# Worked example: estimated Vickers hardness, formation energy and Debye temperature of crystals that contain boron

The values in the table are not measured but calculated: estimated Vickers hardness, formation energy and Debye temperature for 6 crystals that contain boron, obtained with PBEsol in Quantum ESPRESSO.

| crystal | estimated Vickers hardness (GPa) | formation energy (eV/atom) | elastic Debye temperature (K) |
|---|---|---|---|
| GaBAs2 (P-4m2) | 10.1 | 0.0158 | 446.04 |
| B4Sb3As (P-43m) | 14.2 | 0.3074 | 507.06 |
| Ga2BP3 (I-4m2) | 10.3 | -0.2256 | 532.28 |
| B3AsP2 (Pmm2) | 22.6 | -0.2895 | 887.04 |
| B4AsPN2 (P-42m) | 29.3 | -0.1767 | 1085.37 |
| B6PN5 (R3) | 44.8 | -0.8775 | 1617.25 |

If we order the crystals by Debye temperature, the formation energy mostly falls along the list. A case that runs against it is B4Sb3As, whose Debye temperature of 507.06 K exceeds the 446.04 K of GaBAs2, while its formation energy of 0.3074 eV/atom is higher than the value for GaBAs2, 0.0158 eV/atom.